**Mean nearest-neighbour distance and density of crystals that contain tantalum**

This entry covers 13 crystals that contain tantalum. Their mean nearest-neighbour distance and density come from PBEsol calculations run in VASP. The mean atomic mass needs no calculation, since the formula alone fixes it.

| crystal | structure | mean nearest-neighbour distance (Å) | density (g/cm³) | mean atomic mass (u) |
|---|---|---|---|---|
| Ti2TaVO8 | Cm | 1.87 | 5.154 | 38 |
| Mg4Ta2O9 | P-3 | 1.94 | 5.966 | 40 |
| LiTaNbInN4 | I-4m2 | 2.18 | 8.865 | 56 |
| TaNb4VN6 | P-6 | 2.06 | 8.750 | 57 |
| CsLiTa2O6 | Fm-3m | 2.18 | 7.629 | 60 |
| TaAl3 | P4/mmm | 2.78 | 6.617 | 65 |
| DyTaO4 | P2/c | 1.98 | 9.244 | 68 |
| Ta2WMoN4 | P3m1 | 2.17 | 14.086 | 87 |
| ZrTa4W3C8 | R3m | 2.20 | 13.939 | 91 |
| TaAlCoRu | P4mm | 2.59 | 11.208 | 92 |
| TaNi2 | I4/mmm | 2.57 | 12.934 | 99 |
| Ti2Ta5Ru7 | P4/mmm | 2.67 | 13.415 | 122 |
| Ta2Mo3 | I4/mmm | 2.73 | 13.369 | 130 |

The mean nearest-neighbour distance ranges from 1.87 Å for Ti2TaVO8 up to 2.78 Å for TaAl3. The mean nearest-neighbour distance mostly rises along with the mean atomic mass. TaNi2 does not fit this tendency. Its mean atomic mass is higher than that of TaAl3 (99 u against 65 u), yet its mean nearest-neighbour distance is smaller (2.57 Å against 2.78 Å).